In the table, calculated values of the band gap, density and mean nearest-neighbour distance are given for 15 crystals of two elements. The calculations were performed with the unnamed code at the PBEsol+D3(BJ)-ATM level.

| crystal | structure | band gap (eV) | density (g/cm³) | mean nearest-neighbour distance (Å) |
|---|---|---|---|---|
| Rh3Ru | Cu3Au type | 0.0 | 12.9 | 2.65 |
| RhRu | P4/mmm | 0.0 | 12.8 | 2.64 |
| RhRu3 | Cu3Au type | 0.0 | 12.8 | 2.65 |
| ThO2 | fluorite | 4.4 | 10.4 | 2.40 |
| HgSe | zinc blende | 0.0 | 8.3 | 2.63 |
| HgTe | zinc blende | 0.0 | 8.2 | 2.79 |
| TiTe2 | CdI2 type | 0.0 | 7.1 | 2.72 |
| TaS2 | rutile | 0.0 | 7.1 | 2.39 |
| TiCu | P4/nmm | 0.0 | 6.9 | 2.53 |
| NbSe2 | P6_3/mmc | 0.0 | 6.9 | 2.57 |
| ZnTe | zinc blende | 1.4 | 5.9 | 2.60 |
| AlCu | WC type | 0.0 | 5.9 | 2.54 |
| SiGe3 | R3m | 0.3 | 4.7 | 2.39 |
| AlN | zinc blende | 3.2 | 3.3 | 1.89 |
| MgF2 | rutile | 7.0 | 3.2 | 1.98 |

A tendency is observed for the mean nearest-neighbour distance to be larger where the density is higher. ThO2 goes against this: its density is higher than that of ZnTe (10.4 g/cm³ against 5.9 g/cm³), yet its mean nearest-neighbour distance is smaller (2.40 Å against 2.60 Å). The density ranges from 3.2 g/cm³ for MgF2 to 12.9 g/cm³ for Rh3Ru. The mean density is 12.8 g/cm³ for the 3 crystals that contain ruthenium and 6.5 g/cm³ for those that do not.